We calculated Fermi velocity and density of states near the Fermi level for 10 crystals that contain hafnium. The runs used PBE in Quantum ESPRESSO. Results are in the table. The input structures had already been relaxed using PBEsol. Note on the mass column: it is taken from the formula and was not calculated.

```
crystal,structure,mean Fermi velocity (×10⁵ m/s),DOS within 0.2 eV of the Fermi level (states/eV per atom),mean atomic mass (u)
Hf3Zn,Pmm2,2.128,0.860,150.2
HfTa3,Cmmm,3.754,1.475,180.3
ZrHf,CsCl type,3.878,1.757,134.9
HfTaC,R3m,4.192,0.602,123.8
HfTa,Cmmm,4.254,1.596,179.7
ZrHf,R-3m,4.710,1.437,134.9
ZrHfCN,P3m1,5.193,0.308,73.9
HfTaC2,P-4m2,6.019,0.327,95.9
LaHfN2,P4/mmm,7.674,0.256,86.4
HfN,rock salt,10.999,0.299,96.2
```

Crystals with a higher mean atomic mass mostly have a lower Fermi velocity. HfN and ZrHfCN do not fit. With 96.2 u against 73.9 u, HfN has the higher mean atomic mass. Its Fermi velocity, 10.999 ×10⁵ m/s, is nonetheless higher than that of ZrHfCN, 5.193 ×10⁵ m/s. For crystals that contain nitrogen (3 of them), the average Fermi velocity is 7.955 ×10⁵ m/s. For the others it is 4.134 ×10⁵ m/s.